Using Quantum ESPRESSO at the LDA level, we have calculated the surface energy and electron affinity of 16 films that contain nitrogen. The results are collected in the table below.

| crystal | crystal structure | film | surface energy (J/m²) | electron affinity (eV) |
|---|---|---|---|---|
| LiSi2N3(110) | Cmc2_1 | 4.6 Å | 1.98 | 2.250 |
| ScAlN2(11-20) | R3m | 8.1 Å | 1.72 | 2.550 |
| YScAlN3(11-20) | P3m1 | 4.7 Å | 2.74 | 3.118 |
| Sc2InN3(110) | I4/mmm | 4.5 Å | 1.25 | 3.201 |
| Li2TaNbN4(010) | C2/m | 6.1 Å | 2.00 | 3.246 |
| AlGaPN(11-20) | P3m1 | 6.9 Å | 0.64 | 3.808 |
| Ga3AlN4(010) | Cm | 7.9 Å | 2.23 | 3.939 |
| Si3N4(0001) | P6_3/m | 5.8 Å | 3.03 | 4.080 |
| GaInAsN(11-20) | P3m1 | 3.5 Å | 0.10 | 4.114 |
| ScInN2(010) | C2/m | 6.4 Å | 2.30 | 4.327 |
| GaN(110) | zinc blende | 6.3 Å | 2.13 | 4.377 |
| ZnSiN2(11-20) | R3m | 6.1 Å | 1.49 | 4.413 |
| InAlN2(11-20) | P3m1 | 6.6 Å | 1.69 | 4.538 |
| ZnGeN2(100) | Pna2_1 | 13.5 Å | 1.97 | 4.639 |
| InN(11-20) | wurtzite | 3.5 Å | 1.40 | 4.704 |
| GaInN2(11-20) | P3m1 | 5.0 Å | 1.71 | 4.959 |

- The surface energy is highest for Si3N4(0001), at 3.03 J/m², and lowest for GaInAsN(11-20), at 0.10 J/m².
- Within this set, the surface energy shows no evident dependence on the electron affinity.
- Si3N4(0001) and GaInAsN(11-20) have nearly the same electron affinity (4.080 eV and 4.114 eV) but clearly different values of the surface energy (3.03 J/m² and 0.10 J/m²).